Sheets that contain bismuth: mean nearest-neighbour distance and energy above the bulk

We calculate the mean nearest-neighbour distance and energy above the bulk of 9 sheets that contain bismuth with PBE+D3(BJ) in VASP and collect the values in the table below.

<table>
<tr><th>crystal</th><th>form</th><th>mean nearest-neighbour distance (Å)</th><th>energy above the bulk (J/m²)</th></tr>
<tr><td>LaBiS2O</td><td>single layer</td><td>2.5114</td><td>0.694</td></tr>
<tr><td>NbBiC2</td><td>single layer</td><td>2.1210</td><td>0.515</td></tr>
<tr><td>InBi2SbTe3Se3</td><td>single layer</td><td>2.8535</td><td>0.419</td></tr>
<tr><td>InBiTeSe2</td><td>3 layers</td><td>2.8506</td><td>0.406</td></tr>
<tr><td>NaBiCl4</td><td>single layer</td><td>2.7301</td><td>0.177</td></tr>
<tr><td>ZnBi2Se4</td><td>single layer</td><td>2.7756</td><td>0.404</td></tr>
<tr><td>BiSbTeSe2</td><td>single layer</td><td>2.8994</td><td>0.427</td></tr>
<tr><td>Bi3SbTe6</td><td>2 layers</td><td>3.0618</td><td>0.458</td></tr>
<tr><td>BiSb3Te6</td><td>3 layers</td><td>3.0293</td><td>0.455</td></tr>
</table>

The mean nearest-neighbour distance ranges from 2.1210 Å for NbBiC2 to 3.0618 Å for Bi3SbTe6. The table reveals no clear link between the mean nearest-neighbour distance and the energy above the bulk.